## Computed volume per atom and density across crystals that contain mercury

Listed are 7 crystals that contain mercury together with their volume per atom and density. The numbers come from calculations with PBEsol, run in VASP. The mean atomic mass column is derived from the formula and is not a computed property.

```
crystal	structure	volume per atom (Å³)	mean atomic mass (u)	density (g/cm³)
Hg3SnTeS3	Pmm2	22.9	118.03	8.563
CuAgHgGeSe4	Ama2	24.5	95.06	6.440
MgZn3Hg2Se6	P1	25.0	91.29	6.057
Ca2HgSn	I4/mmm	26.9	99.86	6.153
Cd2HgTe2S	Imm2	31.0	118.78	6.355
Na2HgSnTe2S2	Fmm2	31.9	85.58	4.461
HgCdTe2	R3m	34.4	142.05	6.855
```

The density spans a range from 4.461 g/cm³ for Na2HgSnTe2S2 up to 8.563 g/cm³ for Hg3SnTeS3, which mark the lowest and highest values in the set. By and large, the mean atomic mass and the density rise together here: where the mean atomic mass is higher, the density is usually higher too.

The trend does not hold for Ca2HgSn compared with CuAgHgGeSe4. Although Ca2HgSn has the higher mean atomic mass, 99.86 u against 95.06 u, its density of 6.153 g/cm³ is lower than the 6.440 g/cm³ of CuAgHgGeSe4. For Ca2HgSn against CuAgHgGeSe4, the heavier atoms are outweighed by the larger volume per atom: 26.9 Å³ for Ca2HgSn and 24.5 Å³ for CuAgHgGeSe4. Since density is mean atomic mass divided by volume per atom, Ca2HgSn is the less dense crystal. Hg3SnTeS3 and Cd2HgTe2S have nearly the same mean atomic mass (118.03 u and 118.78 u), but their densities differ clearly: 8.563 g/cm³ against 6.355 g/cm³. A word of caution: whether all of these crystals can be made is not something these calculations show. Some of them have never left the paper.